For 13 crystals that contain tellurium, the mean nearest-neighbour distance and density of states near the Fermi level were calculated with LDA using CP2K 2026.2, and the results are given below.

```
crystal      structure  mean nearest-neighbour distance (Å)  DOS within 0.2 eV of the Fermi level (states/eV per atom)
LaYTe6            Amm2                               3.1182                                                       0.28
Sb2Te           P4/nmm                               3.0440                                                       0.47
GeTe3S              Cm                               2.6776                                                       0.31
VTe2         CdI2 type                               2.6584                                                       0.72
ZnTe2C             R3m                               2.2082                                                       0.34
Zn3SnTe4        P4/mmm                               2.8040                                                       0.31
YGaGe2Te5          R3m                               2.8421                                                       0.36
Bi2Te           P4/nmm                               3.1767                                                       0.59
ZnTe         NiAs type                               2.8245                                                       0.27
Sc2GeTe2Se2       R-3m                               2.6393                                                       0.84
Al4P2TeSe         Fmm2                               2.4411                                                       0.30
NiTe               R3m                               2.5052                                                       0.57
Cd3SnTe2Se2       P4mm                               2.8341                                                       0.26
```

No clear relation between mean nearest-neighbour distance and density of states near the Fermi level was seen in this table. The highest density of states near the Fermi level was found for Sc2GeTe2Se2, at 0.84 states/eV per atom. The lowest density of states near the Fermi level belonged to Cd3SnTe2Se2, at 0.26 states/eV per atom.